### Crystals of space group P3m1: density and mean nearest-neighbour distance

GPAW calculations with PBE+D3(BJ) gave the density and mean nearest-neighbour distance of the 8 crystals of space group P3m1 tabulated below. Unlike the other columns, the mean atomic mass comes from the formula alone.

```
crystal     mean atomic mass (u)  density (g/cm³)  mean nearest-neighbour distance (Å)
HfTiVTe6                  115.88            7.516                                 2.77
Hf3TiSe5S3                 89.53            6.639                                 2.58
HfTaSe2S2                  96.92            7.572                                 2.55
ZrMoTeS3                   68.49            5.592                                 2.54
ZrWSeS3                    75.04            6.263                                 2.51
Re2W2SeS7                  86.96            8.309                                 2.41
ScInO3                     41.55            5.328                                 2.06
MgCdNF                     42.43            4.603                                 2.05
```

Crystals with a higher mean atomic mass mostly have a larger mean nearest-neighbour distance. Against this, Re2W2SeS7 has a higher mean atomic mass than ZrMoTeS3 (86.96 u against 68.49 u) but a smaller mean nearest-neighbour distance (2.41 Å against 2.54 Å). The largest mean nearest-neighbour distance belongs to HfTiVTe6 (2.77 Å), the smallest mean nearest-neighbour distance to MgCdNF (2.05 Å). Some of these crystals exist only on paper, and calculations of this kind do not show whether all of them can be made.